**On the band gaps of crystals that contain nitrogen**

The table below lists the band gaps of 10 crystals that contain nitrogen, as they were calculated with SCAN in GPAW 26.7.0. The calculations started from structures that had already been relaxed with LDA. The mean atomic mass was derived from the formula of each crystal rather than from the calculations.

```
crystal,mean atomic mass (u),band gap (eV)
Al2GaAsN2 (I-4m2),37.8,0.00
Al2InAsN2 (I-4m2),45.3,0.00
YScAlN3 (P3m1),33.8,0.69
ScAlInN3 (P3m1),38.1,2.18
GaN (wurtzite),41.9,2.62
Al5GaN6 (R3),24.1,4.57
Al5InN6 (R3),27.8,3.62
Ga4P3N (Amm2),48.2,0.00
TiTaN2 (P-6m2),64.2,0.00
Al2Ga2P3N (Amm2),37.5,0.00
```

In most cases, a crystal with a higher mean atomic mass than another had a smaller band gap. An exception was found in GaN and Al2Ga2P3N. Although the mean atomic mass was higher for GaN (41.9 u) than for Al2Ga2P3N (37.5 u), the band gap of GaN was larger: 2.62 eV against 0.00 eV. Although Al2GaAsN2 and ScAlInN3 hardly differed in mean atomic mass (37.8 u against 38.1 u), they differed clearly in band gap, which was 0.00 eV for Al2GaAsN2 and 2.18 eV for ScAlInN3.

Calculations of this kind did not show whether all of these crystals could be made, and some of them existed only on paper.